Calculated values for crystals that contain iodine: effective hole mass, effective electron mass and band gap

For 6 crystals that contain iodine, the effective hole mass, effective electron mass and band gap were computed with VASP using LDA. The values are collected in the table below. Relaxation of the crystal structures had been carried out with PBE+D3(BJ) before the present calculations.

| crystal | hole mass (mₑ) | electron mass (mₑ) | band gap (eV) |
|---|---|---|---|
| SbI3Cl3F5 (P1) | 4.47 | 1.991 | 1.28 |
| SbI3Cl7F (P1) | 3.04 | 1.821 | 1.06 |
| Bi2PICl2 (Pmn2_1) | 0.86 | 0.499 | 0.86 |
| ZnAl2P2I2 (Fmm2) | 0.62 | 0.323 | 0.64 |
| Sb4Se3SI4 (Pm) | 1.01 | 0.297 | 1.19 |
| LiAuIBr (P3m1) | 0.58 | 0.156 | 0.50 |

Crystals with a larger effective hole mass tend to have a larger band gap as well. The tendency is not without exceptions. Thus SbI3Cl7F has a larger effective hole mass than Sb4Se3SI4 (3.04 mₑ against 1.01 mₑ), yet its band gap is smaller: 1.06 eV compared with 1.19 eV.